### Crystals with the hcp structure: density, mean nearest-neighbour distance and lattice parameter c

The data set covers 8 crystals with the hcp structure. Their density, mean nearest-neighbour distance and lattice parameter c are computed values, from PBE+D3(BJ) calculations run in CP2K.

| crystal | density (g/cm³) | mean nearest-neighbour distance (Å) | c (Å) |
|---|---|---|---|
| Cs | 1.89 | 5.473 | 8.9127 |
| Cd | 8.67 | 2.963 | 5.6644 |
| Sb | 7.67 | 3.279 | 5.2487 |
| Mg | 1.82 | 3.140 | 5.1022 |
| Li | 0.61 | 2.988 | 4.8749 |
| Au | 18.99 | 2.886 | 4.7733 |
| Ag | 10.60 | 2.880 | 4.7063 |
| Cu | 9.22 | 2.529 | 4.1337 |

There is a broad tendency for a larger lattice parameter c to go with a larger mean nearest-neighbour distance. Cd and Mg go against this tendency. The lattice parameter c of Cd is larger (5.6644 Å compared with 5.1022 Å), but its mean nearest-neighbour distance, at 2.963 Å, is smaller than the 3.140 Å of Mg. The values of lattice parameter c span from 4.1337 Å (Cu) up to 8.9127 Å (Cs).